# Band gap, surface energy and work function of films with (11-20) faces: calculated values

For 13 films with (11-20) faces, the band gap, surface energy and work function were calculated with PBEsol using Quantum ESPRESSO, and the values are given below.

| crystal | crystal structure | film | band gap (eV) | surface energy (J/m²) | work function (eV) |
|---|---|---|---|---|---|
| Hf4CN3(11-20) | R-3m | 6.4 Å | 0.000 | 3.27 | 3.503 |
| CaMgSi2Ge2(11-20) | R3m | 3.8 Å | 0.000 | 0.81 | 4.034 |
| NbSiC2(11-20) | P6_3mc | 4.8 Å | 0.000 | 1.84 | 4.092 |
| GePb2C(11-20) | R3m | 4.9 Å | 0.000 | 0.74 | 4.135 |
| CdAg(11-20) | WC type | 6.0 Å | 0.000 | 0.87 | 4.207 |
| RuMo(11-20) | WC type | 8.2 Å | 0.000 | 2.98 | 4.259 |
| VGe2Sb(11-20) | R3m | 5.5 Å | 0.000 | 0.70 | 4.299 |
| V2AsC(11-20) | P6_3/mmc | 4.6 Å | 0.000 | 2.54 | 4.353 |
| CoNi(11-20) | WC type | 6.1 Å | 0.000 | 2.92 | 4.569 |
| GaInN2(11-20) | R-3m | 6.3 Å | 0.000 | 1.46 | 4.669 |
| AlB2(11-20) | P6/mmm | 9.0 Å | 0.000 | 2.33 | 4.854 |
| FePt(11-20) | R-3m | 8.1 Å | 0.000 | 2.32 | 4.858 |
| CoNi2Si6(11-20) | P-3m1 | 5.6 Å | 0.000 | 1.74 | 5.000 |

For Hf4CN3(11-20) a surface energy of 3.27 J/m² was obtained, the highest in the set, and for VGe2Sb(11-20) one of 0.70 J/m², the lowest. The surface energy does not follow the work function in any clear way here. The work function is nearly the same for CdAg(11-20) (4.207 eV) and RuMo(11-20) (4.259 eV), but the surface energy differs clearly: 0.87 J/m² against 2.98 J/m². Averaged over the 3 crystals that contain germanium, the surface energy is 0.75 J/m², while the remaining crystals average 2.23 J/m².